# Electron affinity, ionisation energy, surface energy and minimum direct gap of films that contain selenium

The electron affinity, ionisation energy, surface energy and minimum direct gap of 12 films that contain selenium were calculated with r2SCAN, using VASP 6.6.1, and are collected in the table.

```
crystal               crystal structure    film  electron affinity (eV)  ionisation energy (eV)  surface energy (J/m²)  minimum direct gap (eV)
MgZnSe2(110)                      I-42d   4.1 Å                    3.10                     6.4                   0.40                      3.3
Zn2CdSeS2(11-20)                   P3m1   3.9 Å                    3.40                     6.3                   0.30                      2.9
Cd5SeS4(11-20)                      R3m   4.2 Å                    3.70                     6.2                   0.37                      2.5
Zn2Cd3Se2S3(11-20)                  R3m   8.1 Å                    3.97                     6.1                   0.37                      2.1
ZnSe(10-10)                    wurtzite  10.5 Å                    3.70                     5.9                   0.38                      2.2
GaInAg2Se4(100)                     I-4  15.0 Å                    5.23                     5.9                   0.60                      0.8
Zn2CdHg3Se3S3(10-10)               P31m  18.5 Å                    4.77                     5.8                   0.26                      1.0
CsYHgSe3(110)                      Cmcm   8.1 Å                    2.83                     5.4                   0.33                      2.6
GaCuSe2(110)                      I-42d   7.9 Å                    3.86                     5.3                   0.43                      1.4
TlAgSe(010)                        Pnma   9.2 Å                    3.43                     5.0                   0.28                      1.5
Bi2SeO2(101)                     I4/mmm   7.4 Å                    2.76                     5.0                   0.43                      2.2
Ge3Sn2Te4Se(11-20)                  R3m   6.4 Å                    4.22                     5.0                   0.35                      0.9
```

The smallest minimum direct gap in the table is that of GaInAg2Se4(100) (0.8 eV), and the largest minimum direct gap is that of MgZnSe2(110) (3.3 eV). Crystals with a larger minimum direct gap tend to have a smaller electron affinity. Zn2CdSeS2(11-20) and Bi2SeO2(101) depart from this tendency. Zn2CdSeS2(11-20) has the larger minimum direct gap (2.9 eV against 2.2 eV), yet its electron affinity (3.40 eV) is larger than that of Bi2SeO2(101) (2.76 eV).